The table lists the maximum atomic spin moment and maximum gap near the Fermi level of 13 arsenic-doped crystals, as calculated at the HSE06 level with the unnamed code.

| crystal | crystal structure | defect | max. spin moment of an atom (μB) | max. gap near the Fermi level (eV) |
|---|---|---|---|---|
| ZnAg2SiO4 | Pc | As-doped, cell of 32 atoms | 0.25 | 0.88 |
| BeO | P4_2/mnm | As-doped, cell of 32 atoms | 0.26 | 3.35 |
| ZnAg2GeSe4 | I-4 | As-doped, cell of 32 atoms | 0.31 | 0.73 |
| MgSiO3 | Pnma | As-doped, cell of 40 atoms | 0.34 | 2.11 |
| TiZnO3 | R3c | As-doped, cell of 40 atoms | 0.35 | 1.55 |
| Li2O | Pnma | As-doped, cell of 48 atoms | 0.36 | 3.75 |
| Mg2ZnSe2S | Cmc2_1 | As-doped, cell of 48 atoms | 0.38 | 1.79 |
| BaAl2Se2S2 | Cccm | As-doped, cell of 28 atoms | 0.40 | 2.09 |
| Mg2Zn2HgSe5 | I-4m2 | As-doped, cell of 50 atoms | 0.40 | 1.54 |
| MgTe | R3m | As-doped, cell of 42 atoms | 0.42 | 2.08 |
| TiO2 | I4_1/amd | As-doped, cell of 30 atoms | 0.42 | 1.62 |
| HfO2 | P2_1/c | As-doped, cell of 24 atoms | 0.42 | 1.70 |
| Ni2SiO4 | spinel | As-doped, cell of 56 atoms | 1.74 | 1.96 |

Within this table, the maximum gap near the Fermi level shows no recognisable trend with the maximum atomic spin moment. The maximum gap near the Fermi level ranges from 0.73 eV for As-doped ZnAg2GeSe4 to 3.75 eV for As-doped Li2O.